Crystals of space group R-3m compared by formation energy and volume per atom

Calculations with MACE-MPA-0 in MACE 0.3.16 supplied the formation energy and volume per atom for the 12 crystals of space group R-3m listed here. The mean atomic mass is included for reference. It depends only on the formula and not on any calculation.

```
crystal    mean atomic mass (u)  formation energy (eV/atom)  volume per atom (Å³)
TiSnO4                       38                     -2.2309                  10.4
TaW                         182                     -0.0792                  17.0
NaInS2                       50                     -0.8836                  21.5
Y2SeC                        67                     -1.2095                  20.3
YSc2Al2N5                    30                     -1.5069                  10.9
Mg4CuO5                      24                     -2.3477                   9.7
CaLaPO                       56                     -2.1390                  22.6
AlInCu2O4                    42                     -1.6441                  12.3
ZnPb6S7                     109                     -0.4992                  25.5
ScGaN2                       36                     -0.9864                  10.6
Ca2BrN                       44                     -1.5041                  20.6
GaIn4N5                      60                      0.2216                  12.3
```

The volume per atom ranges from 9.7 Å³ for Mg4CuO5 to 25.5 Å³ for ZnPb6S7. Broadly speaking, volume per atom and mean atomic mass increase together in this table. One departure from the rule concerns CaLaPO and TaW. Although CaLaPO has the larger volume per atom (22.6 Å³, compared with 17.0 Å³), its mean atomic mass of 56 u is lower than the 182 u of TaW. The comparison of Ca2BrN with GaIn4N5 yields a further exception. Here Ca2BrN shows the larger volume per atom, 20.6 Å³ against 12.3 Å³ for GaIn4N5, and still its mean atomic mass is lower, namely 44 u rather than 60 u.